### The Young's modulus and Debye temperature of crystals of four elements

The table lists the Young's modulus and Debye temperature of 15 crystals of four elements. All values were calculated with PBEsol in the unnamed code.

| crystal | structure | Young's modulus (GPa) | elastic Debye temperature (K) |
|---|---|---|---|
| BaNaZr2O6 | P4/mmm | 180.9 | 506.9 |
| TiNb2GeC4 | P3m1 | 129.0 | 411.4 |
| Mg2SiGeN4 | P2_1 | 235.4 | 732.0 |
| TiAlCuRh | F-43m | 150.6 | 385.3 |
| ZrV2CN2 | Imm2 | 371.6 | 728.5 |
| ZrTiNi2Ge2 | P-4m2 | 221.7 | 464.8 |
| YSc2InAs4 | I4/mmm | 106.7 | 322.3 |
| KLaHfO4 | P4/nmm | 114.2 | 348.6 |
| TiAlRuW | F-43m | 174.8 | 343.2 |
| MgZrTa2O8 | P2 | 182.6 | 456.0 |
| RhIrWMo | Pmmm | 469.7 | 456.1 |
| NaLiNb2O6 | C2/c | 69.5 | 362.1 |
| Ba2ZrHfO6 | P4/mmm | 253.8 | 504.9 |
| Al2CuAsTe2 | I-4m2 | 75.1 | 275.3 |
| La2CdSiO6 | R-3 | 120.0 | 364.2 |

Crystals with a higher Young's modulus mostly have a higher Debye temperature as well. This is a tendency, not a strict rule. One exception is TiAlRuW against La2CdSiO6. TiAlRuW has the higher Young's modulus (174.8 GPa against 120.0 GPa). Yet its Debye temperature is lower: 343.2 K against 364.2 K.

Consider the 3 crystals that contain aluminium. Their Debye temperature averages 334.6 K. For all other crystals, the average is 471.5 K. The range of the Debye temperature runs from 275.3 K for Al2CuAsTe2 to 732.0 K for Mg2SiGeN4.